Listed here are 16 films with (110) faces together with their density of states near the Fermi level and work function, as calculated in GPAW at the PBE level. Before these calculations, the structures had been relaxed using PBEsol.

```
crystal,crystal structure,film,DOS within 0.2 eV of the Fermi level (states/eV per atom),work function (eV)
Pt(110),fcc,12.5 Å,1.798,5.356
PtReTe2S2(110),Imm2,10.2 Å,0.368,4.996
Al2CoRu(110),P4/mmm,8.2 Å,0.876,4.778
NiSi2(110),fluorite,9.5 Å,0.319,4.769
AlNi(110),CsCl type,12.1 Å,0.474,4.759
AlPd(110),CsCl type,6.5 Å,0.416,4.676
AlFeCo2(110),Heusler,8.0 Å,0.679,4.538
HfOs(110),CsCl type,9.1 Å,0.626,4.524
MoAs(110),I4_1md,5.9 Å,0.730,4.479
AlCu(110),P4/mmm,5.9 Å,0.352,4.322
CuSn4(110),Ccce,11.1 Å,0.453,4.028
NbWC2(110),P4/mmm,8.8 Å,0.523,3.998
Li2AlAg(110),F-43m,8.8 Å,0.309,3.883
PbBi(110),P4/mmm,7.3 Å,0.560,3.789
ScHfCu2(110),P4/mmm,4.5 Å,1.289,3.637
ScCoSn(110),Fmmm,6.8 Å,0.862,3.550
```

The density of states near the Fermi level is highest for Pt(110), at 1.798 states/eV per atom, and lowest for Li2AlAg(110), at 0.309 states/eV per atom. In this table there is no clear relation between the work function and the density of states near the Fermi level.